Listed below are 14 crystals with the rock-salt structure together with their Young's modulus, density and lattice parameter a. These quantities were computed at the CHGNet 0.3.0 level, and the chgnet package was used for all calculations.

| crystal | Young's modulus (GPa) | density (g/cm³) | a (Å) |
|---|---|---|---|
| HfC | 238.61 | 12.6 | 4.6502 |
| ThN | 154.40 | 11.8 | 5.1716 |
| MoC | 40.50 | 8.5 | 4.3788 |
| YBi | 35.16 | 7.7 | 6.3484 |
| CrN | 122.94 | 6.1 | 4.1593 |
| YSb | 30.70 | 5.8 | 6.2156 |
| LaS | 51.74 | 5.6 | 5.8768 |
| GeSe | 39.61 | 5.5 | 5.6661 |
| TiC | 274.15 | 4.9 | 4.3335 |
| ZnS | 81.38 | 4.8 | 5.1147 |
| SiGe | 61.73 | 4.8 | 5.1928 |
| YP | 66.77 | 4.4 | 5.6770 |
| ScN | 177.50 | 4.2 | 4.5228 |
| ScP | 65.03 | 3.3 | 5.3353 |

A tendency for the lattice parameter a to be smaller in crystals whose Young's modulus is higher can be seen in the table. An exception is found for ThN and MoC. The Young's modulus of ThN is higher (154.40 GPa against 40.50 GPa), yet its lattice parameter a is larger (5.1716 Å against 4.3788 Å). A mean Young's modulus of 184.42 GPa is obtained for the 3 crystals that contain carbon, and one of 80.63 GPa for the remaining crystals.